These 14 films with (11-20) faces are listed with their net spin moment per atom and work function, which we calculated with PBEsol in SIESTA. Structure relaxation was done first, with PBE, and the values here build on those structures.

```
crystal,crystal structure,film,net moment per atom (μB),work function (eV)
AlCoAg(11-20),P3m1,5.6 Å,0.462,4.0
BaMnO3(11-20),P6_3/mmc,11.5 Å,0.585,4.1
FePd(11-20),R-3m,9.5 Å,1.647,4.2
CoCu(11-20),WC type,3.7 Å,0.901,4.3
MnCoS2(11-20),R-3m,5.3 Å,1.173,4.3
CoNiRu(11-20),P3m1,5.2 Å,0.803,4.3
CrTe(11-20),NiAs type,8.2 Å,2.000,4.3
FeSb(11-20),NiAs type,8.0 Å,1.002,4.3
CrSb(11-20),NiAs type,6.0 Å,1.550,4.4
NiPd(11-20),R-3m,9.4 Å,0.524,4.5
MnCoGe(11-20),P6_3/mmc,8.2 Å,1.242,4.5
MnNiTeSe(11-20),P3m1,5.8 Å,0.640,5.0
TiMnSbAs(11-20),P3m1,3.7 Å,1.092,5.0
CrAgSe2(11-20),R3m,5.6 Å,0.750,5.1
```

Sorting by net spin moment per atom does not put the work function in any recognisable order. The mean net spin moment per atom is 1.433 μB for the 3 crystals that contain chromium and 0.916 μB for all the others. The net spin moment per atom spans from AlCoAg(11-20), at 0.462 μB, to CrTe(11-20), at 2.000 μB.